# Density, elastic constant C12, elastic constant C33 and elastic constant C11 of crystals of four elements

This table lists the density, elastic constant C12, elastic constant C33 and elastic constant C11 of 8 crystals of four elements, which I calculated with PBE in VASP.

```
crystal	structure	density (g/cm³)	C12 (GPa)	C33 (GPa)	C11 (GPa)
BaLiGaF6	P312	3.97	32.57	81.73	77
Mg3Cd3Se5S	P3m1	4.18	38.37	74.10	68
Zn3Cd2SeS4	R3m	4.50	44.20	111.85	90
YCd4BiO4	P4/mmm	7.06	82.02	87.84	103
Sc2AlInN4	P3m1	4.29	110.51	193.42	226
LaYGa2O6	P4/mmm	6.61	117.84	312.44	307
Mg2ZrGeO6	R3	4.70	127.31	231.61	278
Ti2GaCuO6	R3	5.15	154.90	245.84	299
```

In this table YCd4BiO4 reaches the highest density, 7.06 g/cm³, while BaLiGaF6 has the lowest density, 3.97 g/cm³. On the whole, a higher elastic constant C11 goes with a higher density in this table. Compare Mg2ZrGeO6 with YCd4BiO4. With 278 GPa against 103 GPa, Mg2ZrGeO6 has a higher elastic constant C11, yet its density of 4.70 g/cm³ is lower than the 7.06 g/cm³ of YCd4BiO4. The mean density comes to 5.88 g/cm³ over the 4 crystals that contain oxygen, and to 4.24 g/cm³ over all others.